## Table of crystals of space group P4/nmm that contain copper with their volume per atom and formation energy

The following table collects calculated volume per atom and formation energy for 10 crystals of space group P4/nmm that contain copper. We obtain them with r2SCAN in GPAW.

| crystal | volume per atom (Å³) | formation energy (eV/atom) |
|---|---|---|
| Cu2Ge | 13.646 | 0.0783 |
| CuAg | 14.480 | 0.0697 |
| NaCuS | 16.695 | -0.7761 |
| CsCuCl2 | 27.632 | -1.4029 |
| TaCu | 15.101 | 0.1485 |
| NaCuSe | 18.790 | -0.7216 |
| SrCu2Sb2 | 22.465 | -0.5126 |
| MgCuP | 15.052 | -0.4932 |
| TiCu | 14.160 | -0.1500 |
| ZrCuGe2 | 16.479 | -0.5165 |

The formation energy ranges from -1.4029 eV/atom for CsCuCl2 to 0.1485 eV/atom for TaCu. Crystals with a larger volume per atom mostly have a lower formation energy. Compare TaCu with TiCu: the volume per atom is 15.101 Å³ for TaCu and 14.160 Å³ for TiCu, while the formation energy is 0.1485 eV/atom and -0.1500 eV/atom. So the crystal with the larger volume per atom here has the higher formation energy. Compare SrCu2Sb2 with NaCuS as well. Here the larger volume per atom belongs to SrCu2Sb2 (22.465 Å³, while NaCuS has 16.695 Å³), and still SrCu2Sb2 shows a higher formation energy, namely -0.5126 eV/atom against -0.7761 eV/atom.